Bulk modulus and electron–phonon coupling constant of crystals of two elements from calculation

Listed below are 10 crystals of two elements with their bulk modulus and electron–phonon coupling constant, all calculated with r2SCAN in the unnamed code.

| crystal | structure | bulk modulus (GPa) | electron–phonon coupling λ |
|---|---|---|---|
| Al3Ag | I4/mmm | 93.9 | 0.52 |
| NiTe | NiAs type | 106.2 | 0.53 |
| LuS | rock salt | 111.3 | 0.89 |
| NiSe | NiAs type | 125.4 | 0.80 |
| Ag3Pt | Cu3Au type | 136.5 | 0.12 |
| CuPd | CsCl type | 172.9 | 0.10 |
| WSi2 | I4/mmm | 233.6 | 0.07 |
| NiW | P4/mmm | 280.7 | 0.48 |
| TiN | rock salt | 297.0 | 0.76 |
| Mo2N | P-31m | 313.6 | 1.12 |

At 1.12, the electron–phonon coupling constant of Mo2N is the largest listed. WSi2 sits at the other end with 0.07. Here, bulk modulus and electron–phonon coupling constant show no consistent connection.